# Point defects in crystals that contain hydrogen compared by outward shift of the neighbours, gap between filled and empty levels and maximum shift of a host atom

Calculations with PBE in the unnamed plane-wave code provided the outward shift of the neighbours, gap between filled and empty levels and maximum shift of a host atom of 10 point defects in crystals that contain hydrogen, which are summarized in the table below.

```
crystal    crystal structure                                      defect  mean outward shift of neighbours (Å)  gap between filled and empty levels (eV)  max. shift of a host atom (Å)
CaH2                    Pnma  H vacancy (11-fold site), cell of 47 atoms                                  0.01                                     0.860                            0.1
AgHF2                   R-3m                 F vacancy, cell of 51 atoms                                 -0.06                                     0.098                            0.7
LuHS                  P4/nmm                 S vacancy, cell of 23 atoms                                 -0.01                                     0.000                            0.1
InHO2                 Pmn2_1                In vacancy, cell of 31 atoms                                  0.16                                     0.034                            0.2
RbNaH2O2                  Pm         Na-on-Rb antisite, cell of 48 atoms                                 -0.19                                     2.561                            1.1
FeH4Cl2O2               C2/m                Fe vacancy, cell of 35 atoms                                  0.11                                     0.000                            0.6
CuAsH2O4              Pna2_1   H vacancy (site 1 of 2), cell of 31 atoms                                  0.32                                     0.000                            0.4
Sc2P3H3O9             P6_3/m                 H vacancy, cell of 33 atoms                                 -0.01                                     1.523                            0.0
CsNaH2O2                  Pm                Na vacancy, cell of 47 atoms                                  1.23                                     0.000                            1.9
Al5HO8                P6_3mc   O vacancy (site 4 of 4), cell of 27 atoms                                 -0.06                                     3.581                            0.2
```

When the crystals are compared pairwise, the one with the larger outward shift of the neighbours mostly has the smaller gap between filled and empty levels. Not every pair follows the rule. For the In vacancy in InHO2 the outward shift of the neighbours is 0.16 Å and for the S vacancy in LuHS it is -0.01 Å, yet the gap between filled and empty levels of the In vacancy in InHO2 (0.034 eV) is larger than that of the S vacancy in LuHS (0.000 eV).